### Computed work function and mean nearest-neighbour distance for single layers

For 13 single layers, the work function and mean nearest-neighbour distance were calculated with r2SCAN using VASP, and the results are collected in the table below.

| crystal | work function (eV) | mean nearest-neighbour distance (Å) |
|---|---|---|
| MnBrO | 6.196 | 2.1483 |
| TiWSe2S2 | 6.028 | 2.4479 |
| VBr3 | 6.018 | 2.5354 |
| InSbTe3 | 5.280 | 2.9720 |
| GeSnTe4 | 5.269 | 2.8552 |
| NbWTe4 | 4.996 | 2.7768 |
| TiSiTe | 4.881 | 2.6686 |
| ZrSiTe | 4.831 | 2.7894 |
| HfSiTe | 4.740 | 2.7626 |
| HfWTe4 | 4.638 | 2.7862 |
| HfTe5 | 4.409 | 2.8850 |
| Y3I2Cl | 4.362 | 2.8749 |
| LaI2 | 3.881 | 3.3831 |

- The work function ranges from 3.881 eV for LaI2 to 6.196 eV for MnBrO.
- As a general tendency, rather than a rule, the crystals with a larger mean nearest-neighbour distance are those with a smaller work function.
- Compared with HfSiTe, InSbTe3 has the larger mean nearest-neighbour distance (2.9720 Å against 2.7626 Å) and nevertheless the larger work function (5.280 eV against 4.740 eV), contrary to the tendency.